### Crystals of two elements, with calculated band gaps

The table listed the band gaps of 9 crystals of two elements, calculated with mBJ in VASP 6.6.1. The geometries used here came from an earlier relaxation with PBEsol. The mean atomic mass was not a calculated result. It followed directly from the chemical formula.

| crystal | structure | band gap (eV) | mean atomic mass (u) |
|---|---|---|---|
| LiH | rock salt | 4.8 | 4 |
| NaH | rock salt | 6.7 | 12 |
| KH | rock salt | 6.1 | 20 |
| GeO2 | rutile | 3.5 | 35 |
| ZrO2 | rutile | 4.6 | 41 |
| Li2Te | antifluorite | 3.3 | 47 |
| SiGe | R3m | 1.0 | 50 |
| MgSe | rock salt | 2.8 | 52 |
| BaS3 | P-42_1m | 2.3 | 58 |

The band gap ranged from 1.0 eV for SiGe to 6.7 eV for NaH. A larger band gap mostly went together with a lower mean atomic mass. An exception was NaH: its band gap of 6.7 eV was larger than the 4.8 eV of LiH, yet its mean atomic mass, 12 u, was higher than that of LiH, 4 u.